Density, transverse speed of sound and estimated Vickers hardness of crystals that contain arsenic, calculated

We calculated density, transverse speed of sound and estimated Vickers hardness for 10 crystals that contain arsenic. The runs used MACE-MPA-0 in MACE. Results are in the table.

```
crystal              density (g/cm³)  transverse speed of sound (km/s)  estimated Vickers hardness (GPa)
Ga2In2SbAsP2 (Pmm2)            4.911                             2.316                              3.98
AlIn3As3N (P3m1)               5.260                             2.224                              3.93
Al4As3P (I-42m)                3.331                             3.400                              5.82
Al4SbAsP2 (R3m)                3.279                             3.226                              5.15
AlGa3SbAs3 (Cm)                4.844                             2.447                              4.37
Al2GaSb2As (Imm2)              4.424                             2.469                              4.07
Al4In2As5P (Cm)                4.144                             2.698                              4.55
GaIn5SbAs5 (Cm)                5.296                             2.037                              3.32
In3AsPN (Pm)                   5.524                             2.202                              4.04
GaIn5As6 (Cm)                  5.267                             2.026                              3.26
```

Sorting by transverse speed of sound roughly reverses the order by density. A higher transverse speed of sound mostly means a lower density. The trend fails for In3AsPN and GaIn5As6. Of the two, In3AsPN has the higher transverse speed of sound, at 2.202 km/s against 2.026 km/s. Yet its density of 5.524 g/cm³ is higher than the 5.267 g/cm³ of GaIn5As6. In3AsPN has the highest density in the table, at 5.524 g/cm³. Al4SbAsP2 has the lowest, at 3.279 g/cm³. The 6 crystals that contain indium have a mean density of 5.067 g/cm³. The others average 3.970 g/cm³.